# Calculated shear modulus, elastic constant C44 and volume per atom of crystals of two elements

The table below lists the shear modulus, elastic constant C44 and volume per atom of 17 crystals of two elements, all calculated with PET-OMAD-S in UPET.

```
crystal     structure  shear modulus (GPa)  C44 (GPa)  volume per atom (Å³)
SiC              R-3m               154.10     110.26                  10.9
VSi2           P6_222               137.83     124.71                  12.4
MoSi2          P6_222               133.28     127.03                  13.2
FeSi        CsCl type               125.19     138.60                  10.2
SrIr2     cubic Laves                54.41      57.88                  18.6
HfAs        rock salt                53.92      24.91                  19.2
SiGe7            P3m1                41.97      37.01                  22.4
WS3            P6/mmm                38.18      16.74                  27.0
TeO2         P4_32_12                31.64      32.41                  14.5
CuS2             Pa-3                29.89      40.97                  15.5
PdSe        rock salt                25.16       5.65                  17.5
Ni3O4           Fd-3m                24.72      36.68                   9.2
GeSn             P3m1                22.89      19.76                  28.7
Nb2S5          I4/mmm                17.87       7.48                  33.7
Bi4S3            R-3m                17.07      25.77                  27.3
Na2S     antifluorite                15.95      15.34                  23.0
SrI2         fluorite                 8.06       3.59                  41.1
```

Among these crystals, SrI2 has the largest volume per atom, at 41.1 Å³, while Ni3O4 has the smallest volume per atom, at 9.2 Å³. Sorting the table by elastic constant C44 shows that the volume per atom mostly goes the other way, so a higher elastic constant C44 tends to go with a smaller volume per atom. An exception to this trend shows up with Bi4S3 and PdSe. Although Bi4S3 has the higher elastic constant C44 of the two (25.77 GPa against 5.65 GPa), its volume per atom is larger, at 27.3 Å³ against 17.5 Å³. MoSi2 does not follow the tendency either. Its elastic constant C44 of 127.03 GPa is higher than the 36.68 GPa of Ni3O4, while its volume per atom of 13.2 Å³ is larger than that of Ni3O4, which is 9.2 Å³. SiGe7 and Ni3O4 have nearly the same elastic constant C44 (37.01 GPa and 36.68 GPa), but their values of volume per atom differ clearly: 22.4 Å³ against 9.2 Å³. The mean volume per atom is 13.8 Å³ among the 5 crystals that contain silicon and 22.9 Å³ among the rest.